Comparing defect formation energy and maximum atomic spin moment among point defects in crystals that contain titanium

For 6 point defects in crystals that contain titanium, we collect here the defect formation energy and maximum atomic spin moment as calculated with LDA using GPAW.

| crystal | crystal structure | defect | defect formation energy (eV) | max. spin moment of an atom (μB) |
|---|---|---|---|---|
| Ti4Co7Ge6 | Im-3m | Co-on-Ti antisite, cell of 34 atoms | 2.335 | 0.8 |
| TiSiN2O | P2_1 | N vacancy (next to 1 Si and 2 Ti), cell of 29 atoms | 4.363 | 0.3 |
| TiC | zinc blende | Ti vacancy, cell of 31 atoms | 8.357 | 0.1 |
| Sr2TiMnO6 | I4/m | Ti vacancy, cell of 39 atoms | 11.921 | 1.9 |
| BaSrTi2O6 | Cm | Ti vacancy (site 1 of 2), cell of 29 atoms | 15.663 | 0.5 |
| Sr3ZrTi2O9 | P-3m1 | Ti vacancy, cell of 29 atoms | 16.778 | 0.3 |

Of all entries, the Ti vacancy in Sr3ZrTi2O9 shows the highest defect formation energy, 16.778 eV, and the Co-on-Ti antisite in Ti4Co7Ge6 the lowest, 2.335 eV. We find no consistent pattern linking the maximum atomic spin moment to the defect formation energy in this table. The 3 crystals that contain strontium have a mean defect formation energy of 14.787 eV, compared with 5.018 eV for the rest.

The energies below are for neutral defects, where atoms are exchanged with the pure elements.